Crystals of space group P6_3/mmc: elastic constant C11, elastic constant C13 and density

The table lists the elastic constant C11, elastic constant C13 and density of 9 crystals of space group P6_3/mmc, calculated with PBE in GPAW. We expect slightly too large volumes from PBE, and therefore slightly too low densities.

```
crystal  C11 (GPa)  C13 (GPa)  density (g/cm³)
ScN          218.4         89             3.63
AlInS3       114.6         44             3.75
BaAl2P2      110.7         31             3.41
AlInTe3       53.9         24             5.40
Na2S          48.7         14             2.08
Na2Se         42.4         13             2.95
Na2Te         35.1         11             3.39
Li3Sb         74.4          2             2.98
Li9Ge4        72.8         -3             2.84
```

The table shows a tendency for the elastic constant C13 to increase with the density. Compare Li3Sb with Na2S: Li3Sb has the higher density (2.98 g/cm³ versus 2.08 g/cm³) but the lower elastic constant C13 (2 GPa versus 14 GPa). Likewise, AlInTe3 shows a higher density than ScN (5.40 g/cm³ versus 3.63 g/cm³) and still has an elastic constant C13 (24 GPa) that is lower than that of ScN (89 GPa).